Table 1 lists the volume per atom and density of states near the Fermi level of 13 crystals of four elements, calculated at the PBEsol level with VASP. Mean atomic masses were taken from the formulas and are not results of the calculations.

| crystal | volume per atom (Å³) | DOS within 0.2 eV of the Fermi level (states/eV per atom) | mean atomic mass (u) |
|---|---|---|---|
| ZrTiW2C4 (C2/m) | 10.7 | 0.314 | 69.4 |
| Co2Ni3PdRu2 (Pmm2) | 11.7 | 1.599 | 75.3 |
| InB3As2N2 (R3m) | 12.3 | 0.093 | 40.6 |
| Sr2ZrOsO6 (P4/mmm) | 13.1 | 0.332 | 55.3 |
| LuYNi4Si4 (C2/m) | 14.3 | 0.603 | 61.1 |
| NaScNi4Si2 (P-6m2) | 15.0 | 0.576 | 44.9 |
| HfTa2NbMo4 (P4/mmm) | 16.6 | 0.904 | 127.1 |
| InBSbN (R3m) | 17.1 | 0.129 | 65.3 |
| ZnSnAsN (R3m) | 18.7 | 0.334 | 68.3 |
| InAgAu2Sn (P-6m2) | 21.7 | 0.348 | 147.1 |
| MgInAu2Sn (P-6m2) | 22.0 | 0.353 | 130.4 |
| Al2GaInSe6 (P-3m1) | 23.5 | 0.365 | 71.2 |
| KLiNbCl6 (F-43m) | 24.8 | 0.776 | 39.1 |

KLiNbCl6 shows the largest volume per atom in the set, 24.8 Å³, and ZrTiW2C4 the smallest, 10.7 Å³. The density of states near the Fermi level and the volume per atom do not appear to be related in any systematic way here. A mean volume per atom of 20.8 Å³ is found for the 3 crystals that contain tin, and one of 15.9 Å³ for all others.